### Volume per atom and density of crystals that contain platinum

We have now calculated the volume per atom and density for 19 crystals that contain platinum, using PBE in VASP, and the results are collected in the table.

```
crystal,volume per atom (Å³),density (g/cm³)
Rb3Pt (Cu3Au type),40.7,4.60
BePt (R-3m),12.3,13.79
Pt9Rh7 (P1),14.9,17.25
CrPtSe3 (cubic perovskite),24.7,6.52
Pd3PtSe8 (P-1),25.5,6.22
K2PtO2 (P-3m1),21.4,4.74
PtSb2 (Pnnm),24.4,9.97
PtGe3 (Cu3Au type),17.9,9.60
PtS2 (P4_2/mmc),22.5,6.37
PtAs (P4/mmm),16.7,13.41
CuPt (R-3m),14.0,15.32
PtH2 (P6_3/mmc),13.0,8.40
Pd2Pt (antifluorite),18.6,12.15
Al6NiPt5 (P4/mmm),14.4,11.45
Ca4Pt (Pm-3m),36.7,3.22
PtTe2 (cubic Laves),26.6,9.37
PtGe (P4/nmm),22.6,9.82
Pd3PtSi (P6/mmm),20.7,8.72
Al4NiPt3 (P4/mmm),14.1,11.05
```

- On the whole, the volume per atom goes down as the density goes up, although some crystals may not fit the trend.
- The trend does not hold for Pd2Pt compared with PtH2. With 12.15 g/cm³ against 8.40 g/cm³, Pd2Pt has the higher density, but its volume per atom of 18.6 Å³ is larger than that of PtH2, which is 13.0 Å³.
- Pd2Pt ends up denser than PtH2 despite its larger volume per atom, because its mean atomic mass is 136 u while that of PtH2 is 66 u. The extra mass is enough to account for the difference.
- Rb3Pt comes out on top for volume per atom with 40.7 Å³, while BePt sits at the bottom with 12.3 Å³.